### Density of states near the Fermi level and maximum atomic spin moment of films that contain iron

This table collects density of states near the Fermi level and maximum atomic spin moment for 9 films that contain iron, each calculated with WC in GPAW. The crystal structures were relaxed beforehand with PBE.

```
crystal        crystal structure                     film  DOS within 0.2 eV of the Fermi level (states/eV per atom)  max. spin moment of an atom (μB)
Fe3Ni(111)            Cu3Au type                    8.3 Å                                                      1.237                             2.699
Ti2Fe3(001)                    –   7 Å, Ti at the surface                                                      1.215                             2.687
Fe3Co2(001)                    –   7 Å, Co at the surface                                                      1.032                             2.424
FeSb2(010)                  Pnnm                    6.5 Å                                                      1.025                             1.670
Mn2Fe3(001)                    –   7 Å, Mn at the surface                                                      1.014                             3.402
Fe2O3(0001)                 R-3c                    8.9 Å                                                      1.006                             3.346
FeNi(101)                      –   8 Å, Fe at the surface                                                      0.931                             2.779
FeNiCu3(001)                   –  11 Å, Fe at the surface                                                      0.734                             2.839
Fe2Sb3As(010)                  –  13 Å, As at the surface                                                      0.651                             1.412
```

The density of states near the Fermi level is highest for Fe3Ni(111) and lowest for Fe2Sb3As(010), at 1.237 states/eV per atom and 0.651 states/eV per atom respectively. Density of states near the Fermi level does not follow maximum atomic spin moment in any clear way here.